# Minimum optical phonon frequency and refractive index at 193 nm of crystals of two elements

For 8 crystals of two elements I have computed the minimum optical phonon frequency and refractive index at 193 nm with rev-vdW-DF2, using VASP 6.6.1. The results are collected in the table below.

| crystal | structure | min. optical phonon at Γ (cm⁻¹) | refractive index at 193 nm |
|---|---|---|---|
| P2S3 | Pnma | -87.87 | 1.721 |
| SnS2 | P6_3mc | 28.74 | 1.913 |
| SnSe | Pnma | 28.40 | 0.914 |
| SnS2 | P6_3/mmc | -102.32 | 1.413 |
| HfS2 | P6_3/mmc | 19.53 | 2.477 |
| SiO2 | CdI2 type | 543.51 | 2.009 |
| SnS | Cmcm | -72.23 | 0.944 |
| MoSe2 | P6_3/mmc | 25.70 | 1.347 |

The highest refractive index at 193 nm in the table belongs to HfS2 and the lowest to SnSe. For these crystals, refractive index at 193 nm and minimum optical phonon frequency seem to vary independently of one another. The mean refractive index at 193 nm is 1.296 for the 4 crystals that contain tin and 1.889 for all the others. The phonon frequencies in the table include negative values where the computed frequency is imaginary. I read each of these as a sign that the structure is not stable in this form.